**Values of distance to the site's neighbours, substitution energy and change in volume per atom in indium-doped crystals that contain silicon**

The table below lists the distance to the site's neighbours, substitution energy and change in volume per atom of 16 indium-doped crystals that contain silicon, all calculated with PET-OMat-S in UPET 0.3.1.

```
crystal	crystal structure	defect	mean distance to neighbours (Å)	substitution energy (eV)	change in volume (%)
MgSiO3	R-3	In-doped, cell of 40 atoms	2.1194	5.59	4.7
SiGe3O8	P2/m	In-doped, cell of 48 atoms	2.1022	5.01	3.7
Si3Ge2SnN8	C2	In-doped, cell of 28 atoms	2.1013	4.22	4.8
Th2SiGeO8	I-4m2	In-doped, cell of 48 atoms	2.0349	2.32	2.0
WSi2	P6_222	In-doped, cell of 27 atoms	2.7291	2.11	2.5
Si5GeSnC5	P3m1	In-doped, cell of 36 atoms	2.2352	1.58	2.9
WMoSi3Ge	P4mm	In-doped, cell of 24 atoms	2.7586	1.47	2.1
Co4Si3Ge	R3	In-doped, cell of 32 atoms	2.6632	1.45	2.0
Si5Ge	P-3m1	In-doped, cell of 48 atoms	2.5314	1.28	1.1
Si3Ge	P-6m2	In-doped, cell of 32 atoms	2.5469	1.12	2.1
Si7Sn	P3m1	In-doped, cell of 32 atoms	2.5482	1.00	2.0
Zn2SiSnO6	R3	In-doped, cell of 40 atoms	2.1149	0.84	1.3
Si3Ge4	Imm2	In-doped, cell of 28 atoms	2.6076	0.76	2.2
Si2Ge3Sn	I-4m2	In-doped, cell of 30 atoms	2.6148	0.25	-0.1
Si5Ge6Sn	P3m1	In-doped, cell of 48 atoms	2.5892	0.18	-0.2
SiGe4Sn3	P3m1	In-doped, cell of 32 atoms	2.6821	-0.14	1.7
```

The substitution energy ranges from -0.14 eV for In-doped SiGe4Sn3 to 5.59 eV for In-doped MgSiO3. Crystals with a higher substitution energy tend to have a larger change in volume per atom as well, though not necessarily without exceptions. The trend does not hold for In-doped Th2SiGeO8 and In-doped Si3Ge4. Although the substitution energy of In-doped Th2SiGeO8 is higher (2.32 eV versus 0.76 eV), its change in volume per atom (2.0 %) is smaller than that of In-doped Si3Ge4 (2.2 %). The mean substitution energy is 3.44 eV among the 4 entries that contain oxygen and 1.27 eV among those that do not.